This table collects calculated substitution energy and density of states near the Fermi level for 16 point defects in crystals that contain zirconium, obtained with PBE in Quantum ESPRESSO.

| crystal | crystal structure | defect | substitution energy (eV) | DOS within 0.4 eV of the Fermi level (states/eV per atom) |
|---|---|---|---|---|
| ZrHfTi2N4 | I-4m2 | Bi-doped, cell of 32 atoms | 7.583 | 0.40 |
| Zr2TiN3 | P2/m | Pb-doped, cell of 24 atoms | 6.423 | 0.37 |
| Zr2AlN | P6_3/mmc | B-doped, cell of 32 atoms | 2.254 | 0.38 |
| Zr4MoC5 | R-3m | W-doped, cell of 30 atoms | 2.042 | 0.28 |
| ZrHfN2 | P-6m2 | C-doped, cell of 36 atoms | 1.736 | 0.25 |
| ZrMo2 | cubic Laves | W-doped, cell of 24 atoms | 1.619 | 0.68 |
| ZrTi2N3 | P-3m1 | Ta-doped, cell of 24 atoms | 1.392 | 0.40 |
| Zr4C3N | R-3m | S-doped, cell of 32 atoms | 1.363 | 0.19 |
| ZrHfCN | R3m | B-doped, cell of 28 atoms | 0.963 | 0.24 |
| ZrHfAs2 | P-6m2 | Sb-doped, cell of 32 atoms | 0.869 | 0.33 |
| ZrHfTi2Si8 | Cm | Ta-doped, cell of 24 atoms | 0.859 | 0.32 |
| ZrNbO4 | P-4m2 | F-doped, cell of 24 atoms | 0.812 | 0.47 |
| ZrWC | P3m1 | Mo-doped, cell of 27 atoms | 0.803 | 0.51 |
| Zr4WC5 | R-3m | Hf-doped, cell of 40 atoms | -0.122 | 0.24 |
| ZrN | NiAs type | O-doped, cell of 36 atoms | -1.710 | 0.28 |
| Zr4CN3 | Cmmm | O-doped, cell of 32 atoms | -1.753 | 0.29 |

Sorting by the substitution energy gives no clear order in the density of states near the Fermi level. The values of density of states near the Fermi level span from 0.68 states/eV per atom for W-doped ZrMo2 down to 0.19 states/eV per atom for S-doped Zr4C3N.

Defect energies are computed for neutral defects. The atoms involved are exchanged with the pure elements.